For 12 crystals of three elements, Young's modulus and elastic constant C13 were calculated with PET-MAD-S 1.6 using UPET 0.3.1. The results are tabulated below.

| crystal | Young's modulus (GPa) | C13 (GPa) |
|---|---|---|
| InAuSb2 (R3m) | 21.9 | 46.6 |
| Pb2BrN (R-3m) | 55.6 | 39.3 |
| Ga7Sb6As (R3m) | 77.0 | 24.6 |
| WMoS6 (P4/mmm) | 91.5 | 49.7 |
| Ru4SiPb3 (R3) | 111.9 | 60.3 |
| Al2GaP3 (P3m1) | 119.7 | 38.1 |
| SrZrAs2 (R-3m) | 121.2 | 42.7 |
| Ta4NbP5 (P-6m2) | 273.1 | 124.2 |
| Ga2InN3 (I4/mmm) | 302.4 | 168.4 |
| Ta3V7C6 (P-62m) | 321.4 | 121.6 |
| WSi3C4 (P3m1) | 338.1 | 99.9 |
| Si5CN8 (I-4) | 435.1 | 199.8 |

In most cases, the elastic constant C13 increases as the Young's modulus does. One exception is Al2GaP3 compared with InAuSb2: its Young's modulus is higher (119.7 GPa against 21.9 GPa), but its elastic constant C13 is lower (38.1 GPa against 46.6 GPa). Likewise, SrZrAs2 combines a higher Young's modulus than WMoS6 (121.2 GPa versus 91.5 GPa) with a lower elastic constant C13 (42.7 GPa versus 49.7 GPa). The highest Young's modulus is found for Si5CN8 and the lowest Young's modulus for InAuSb2, at 435.1 GPa and 21.9 GPa.